**Computed volume per atom and formation energy for crystals of three elements**

The table lists the volume per atom and formation energy of 11 crystals of three elements, calculated with LAK in VASP. The mean atomic mass in the table follows from the formula and is not a calculated result.

```json
[
  {"crystal": "BaTiO3 (R3m)", "volume per atom (Å³)": 13.5, "formation energy (eV/atom)": -3.45, "mean atomic mass (u)": 46.6},
  {"crystal": "ScBiO3 (R3m)", "volume per atom (Å³)": 15.1, "formation energy (eV/atom)": -2.51, "mean atomic mass (u)": 60.4},
  {"crystal": "Y3MgO (Pm-3m)", "volume per atom (Å³)": 23.4, "formation energy (eV/atom)": -1.32, "mean atomic mass (u)": 61.4},
  {"crystal": "TiPt3Si4 (Pm)", "volume per atom (Å³)": 15.6, "formation energy (eV/atom)": -0.55, "mean atomic mass (u)": 93.2},
  {"crystal": "VAlB4 (Pmmm)", "volume per atom (Å³)": 8.1, "formation energy (eV/atom)": -0.36, "mean atomic mass (u)": 20.2},
  {"crystal": "HfSiC2 (P-4m2)", "volume per atom (Å³)": 13.3, "formation energy (eV/atom)": -0.08, "mean atomic mass (u)": 57.6},
  {"crystal": "InAuSb2 (P3m1)", "volume per atom (Å³)": 34.2, "formation energy (eV/atom)": -0.07, "mean atomic mass (u)": 138.8},
  {"crystal": "GeSiC2 (R3m)", "volume per atom (Å³)": 11.4, "formation energy (eV/atom)": 0.06, "mean atomic mass (u)": 31.2},
  {"crystal": "InBSb2 (R3m)", "volume per atom (Å³)": 27.8, "formation energy (eV/atom)": 0.34, "mean atomic mass (u)": 92.3},
  {"crystal": "Si3Ge2C (P3m1)", "volume per atom (Å³)": 18.1, "formation energy (eV/atom)": 0.39, "mean atomic mass (u)": 40.3},
  {"crystal": "In3BN4 (R-3m)", "volume per atom (Å³)": 11.2, "formation energy (eV/atom)": 0.61, "mean atomic mass (u)": 51.4}
]
```

Sorting by mean atomic mass leaves the formation energy without a recognizable pattern. BaTiO3 marks the lower end of the formation energy values with -3.45 eV/atom, and In3BN4 the upper end with 0.61 eV/atom. The 3 crystals that contain oxygen have a mean formation energy of -2.43 eV/atom, the others a mean of 0.04 eV/atom.